Results for arsenic-doped crystals: density of states near the Fermi level, substitution energy and change in volume per atom

The table lists density of states near the Fermi level, substitution energy and change in volume per atom for 9 arsenic-doped crystals, all calculated with PBE+D3(BJ) in the unnamed code.

| crystal | crystal structure | defect | DOS within 0.4 eV of the Fermi level (states/eV per atom) | substitution energy (eV) | change in volume (%) |
|---|---|---|---|---|---|
| PtTe2 | CdI2 type | As-doped, cell of 27 atoms | 0.34 | 0.24 | -1.436 |
| W3MoTe8 | Pm | As-doped, cell of 24 atoms | 0.31 | 0.39 | -1.724 |
| Ti4Se7S | Pm | As-doped, cell of 48 atoms | 0.42 | 1.21 | 0.622 |
| W2Te3Se | Pm | As-doped, cell of 24 atoms | 0.32 | 0.60 | -1.310 |
| Pt3SnSe6S2 | P3m1 | As-doped, cell of 48 atoms | 0.21 | 0.32 | -0.320 |
| PdBi2 | I4/mmm | As-doped, −1.2% biaxial strain in the (001) plane, cell of 27 atoms | 0.39 | 0.27 | -0.941 |
| Pt2TeSe2S | P3m1 | As-doped, cell of 24 atoms | 0.28 | 0.13 | 0.634 |
| Ti3Te2Se4 | P-3m1 | As-doped, cell of 36 atoms | 0.41 | 0.64 | -1.142 |
| Ti4Te3Se3S2 | P3m1 | As-doped, cell of 36 atoms | 0.68 | 1.06 | -1.513 |

A tendency showed between substitution energy and density of states near the Fermi level: the two mostly rose together. As-doped W3MoTe8 and As-doped PtTe2 did not fit the tendency. As-doped W3MoTe8 had the higher substitution energy, 0.39 eV against 0.24 eV, and still the lower density of states near the Fermi level, 0.31 states/eV per atom against 0.34 states/eV per atom.

A mean density of states near the Fermi level of 0.50 states/eV per atom was found for the 3 crystals that contain titanium, and of 0.31 states/eV per atom for the others. At the top of the range in density of states near the Fermi level stood As-doped Ti4Te3Se3S2 with 0.68 states/eV per atom, and at the bottom As-doped Pt3SnSe6S2 with 0.21 states/eV per atom. The energies listed are for neutral defects, where atoms were exchanged with the pure elements.